For 10 phosphorus-doped crystals, the change in volume per atom, distance to the site's neighbours and substitution energy were calculated with MACE-MPA-0. The calculations were done in MACE 0.3.16. The table shows the results.

```
crystal	crystal structure	defect	change in volume (%)	mean distance to neighbours (Å)	substitution energy (eV)
GePb	zinc blende	P-doped, cell of 32 atoms	-0.544	2.6924	-0.241
ZrHfCN	R3m	P-doped, cell of 28 atoms	2.592	2.4665	0.948
Si3GeSn2C4	P3m1	P-doped, cell of 40 atoms	2.897	2.3906	-0.666
HfTaNb4N6	Amm2	P-doped, cell of 24 atoms	3.510	2.3714	2.752
AlGa3In2N6	P3m1	P-doped, cell of 48 atoms	2.983	2.2363	1.861
Al2O3	R-3c	P-doped, cell of 40 atoms	5.610	2.1736	10.618
RuO2	P4_2/mnm	P-doped, cell of 24 atoms	3.251	2.1243	2.121
OsO2	P4_2/mnm	P-doped, cell of 24 atoms	4.924	2.1006	2.663
InCuO2	R-3m	P-doped, cell of 28 atoms	3.810	2.0269	3.999
BC2N	P222_1	P-doped, −0.8% biaxial strain in the (010) plane, cell of 32 atoms	2.583	1.7625	4.545
```

When the distance to the site's neighbours is larger, the substitution energy is usually lower. The trend does not hold for P-doped HfTaNb4N6 and P-doped RuO2. P-doped HfTaNb4N6 has a distance to the site's neighbours of 2.3714 Å, while P-doped RuO2 has 2.1243 Å. However, P-doped HfTaNb4N6 has a substitution energy of 2.752 eV, which is higher than the 2.121 eV of P-doped RuO2. We consider only neutral defects. Each energy assumes that atoms are exchanged with the pure elements.